### The ionisation energy and mean nearest-neighbour distance of films with (100) faces

Calculated values of the ionisation energy and mean nearest-neighbour distance are given below for 12 films with (100) faces. They were obtained with PBE, using CP2K.

```
crystal	crystal structure	film	ionisation energy (eV)	mean nearest-neighbour distance (Å)
ZrSe2(100)	Pca2_1	6.7 Å	4.3	2.566
ZrHfO4(100)	Pmmn	5.4 Å	4.9	2.056
LaTaO4(100)	I-4m2	6.0 Å	5.0	2.000
AlIn2Cu3O6(100)	–	14 Å, O at the surface	5.9	1.899
SrBrF(100)	P4/nmm	8.3 Å	6.2	2.690
ScTaO4(100)	Cmmm	10.1 Å	6.3	1.936
AlGa2InO6(100)	–	12 Å, In at the surface	6.6	1.884
ScAl3O6(100)	–	12 Å, Sc at the surface	6.6	1.805
NbGaO4(100)	Cmmm	9.8 Å	6.9	1.921
HfO2(100)	Pca2_1	10.5 Å	7.1	2.000
TiO2(100)	P4_2/mnm	6.9 Å	7.8	1.884
SiGeO4(100)	P-42_1m	8.7 Å	8.5	1.782
```

The values of the ionisation energy extend from 4.3 eV, obtained for ZrSe2(100), up to 8.5 eV, obtained for SiGeO4(100). Crystals with a larger mean nearest-neighbour distance tend to have a lower ionisation energy. The tendency does not hold for HfO2(100) and AlIn2Cu3O6(100). Here HfO2(100) has the larger mean nearest-neighbour distance (2.000 Å, against 1.899 Å for AlIn2Cu3O6(100)), but its ionisation energy, 7.1 eV, is higher than the 5.9 eV found for AlIn2Cu3O6(100). SrBrF(100) and ZrHfO4(100) constitute a further case in which the tendency is not obeyed. Despite the larger mean nearest-neighbour distance of SrBrF(100) (2.690 Å, as against 2.056 Å), the ionisation energy calculated for SrBrF(100), 6.2 eV, is higher than the 4.9 eV of ZrHfO4(100). A nearly equal mean nearest-neighbour distance is found for AlIn2Cu3O6(100) (1.899 Å) and TiO2(100) (1.884 Å), whereas the ionisation energy is 5.9 eV for the former and 7.8 eV for the latter.